PET-OMat-S calculations in UPET gave the surface energy and mean nearest-neighbour distance listed here for 13 films with (110) faces that contain tin.

```
crystal,crystal structure,film,surface energy (J/m²),mean nearest-neighbour distance (Å)
SnS2(110),I-42d,10.1 Å,0.489,2.37
ZnSnP2(110),I-42d,6.0 Å,0.712,2.41
TiCo2Sn(110),Heusler,6.4 Å,1.594,2.52
SnS(110),Pnma,7.6 Å,0.279,2.59
NiCuAgSn(110),F-43m,4.4 Å,0.811,2.63
Ni2AuSn(110),Heusler,4.3 Å,0.996,2.63
Ti3Sn(110),Fm-3m,4.6 Å,1.301,2.69
CuSn4(110),Ccce,8.5 Å,0.411,2.70
PdSn4(110),Ccce,8.6 Å,0.456,2.73
Sn4PbSe5(110),I4/mmm,12.0 Å,0.072,2.79
SnPb4Se5(110),I4/mmm,6.1 Å,0.090,2.81
Li2SnPb(110),Heusler,9.9 Å,0.397,3.05
Cs2SnI4Br2(110),Imm2,20.6 Å,0.023,3.07
```

TiCo2Sn(110) has the highest surface energy in the table, 1.594 J/m², and Cs2SnI4Br2(110) the lowest surface energy, 0.023 J/m². A larger mean nearest-neighbour distance tends to go with a lower surface energy.

One exception is Ti3Sn(110) compared with SnS2(110): a larger mean nearest-neighbour distance (2.69 Å against 2.37 Å), but a higher surface energy (1.301 J/m² against 0.489 J/m²). A further exception: with 2.73 Å against 2.59 Å, PdSn4(110) has a larger mean nearest-neighbour distance than SnS(110), yet a higher surface energy (0.456 J/m² against 0.279 J/m²). Ti3Sn(110) and CuSn4(110) have nearly the same mean nearest-neighbour distance (2.69 Å and 2.70 Å) but clearly different surface energy: 1.301 J/m² against 0.411 J/m².